Collected here are 14 crystals that contain sulfur together with their minimum direct gaps, as calculated in VASP with HSE06. The geometries were taken from an earlier relaxation with PBE, a method different from the one used here. The column with the mean atomic mass comes from the formula of each crystal, not from the calculations. Whether each of these crystals can be made is not something these calculations can decide, and some of them have so far existed only on paper.

| crystal | minimum direct gap (eV) | mean atomic mass (u) |
|---|---|---|
| AgPS3 (C2/m) | 2.74 | 47.0 |
| BiHS (P4/nmm) | 2.06 | 80.7 |
| Sc2AlGaS6 (R3) | 2.65 | 37.9 |
| Mg2SeS (P-4m2) | 3.74 | 39.9 |
| PtS (P4_2/mmc) | 1.69 | 113.6 |
| SnPbSeS (R3m) | 0.44 | 109.2 |
| Sn2SeS (Pmn2_1) | 1.51 | 87.1 |
| NaGaP2S7 (C2) | 3.10 | 34.5 |
| CaS (P6_3/mmc) | 4.03 | 36.1 |
| Zn5CdSe3S3 (P3m1) | 2.23 | 64.4 |
| CaY2SnS6 (P-6m2) | 0.59 | 52.9 |
| HfZnTl2S4 (C2/m) | 2.14 | 97.6 |
| ZnPb2S3 (P3m1) | 2.30 | 96.0 |
| CaCdSeS (Pmm2) | 2.74 | 65.9 |

Crystals with a higher mean atomic mass tend to have a smaller minimum direct gap. One exception is ZnPb2S3, which has a higher mean atomic mass than CaY2SnS6 (96.0 u against 52.9 u) but a larger minimum direct gap (2.30 eV against 0.59 eV). Averaged over the 3 crystals that contain tin, the minimum direct gap comes to 0.85 eV. For the remaining crystals the mean is 2.67 eV.